Below are the volume per atom, density, shortest interatomic distance and band gap of 8 crystals of space group Pm-3n, each calculated with PBE using the unnamed code.

| crystal | volume per atom (Å³) | density (g/cm³) | shortest distance (Å) | band gap (eV) |
|---|---|---|---|---|
| AlN | 12.92 | 2.6 | 1.90 | 2.64 |
| GaN | 14.41 | 4.8 | 1.97 | 1.50 |
| ZnO | 15.08 | 4.5 | 2.00 | 1.05 |
| V3Si | 12.99 | 5.8 | 2.35 | 0.00 |
| Mo3Si | 14.76 | 8.9 | 2.45 | 0.00 |
| GaAs | 29.63 | 4.0 | 2.51 | 0.00 |
| InP | 32.88 | 3.7 | 2.59 | 0.50 |
| Ge | 19.93 | 6.1 | 2.71 | 0.00 |

As a rule, the band gap is smaller where the shortest interatomic distance is larger, with some exceptions. Compare InP with V3Si: InP has the larger shortest interatomic distance (2.59 Å versus 2.35 Å), but a band gap (0.50 eV) that is larger than that of V3Si (0.00 eV).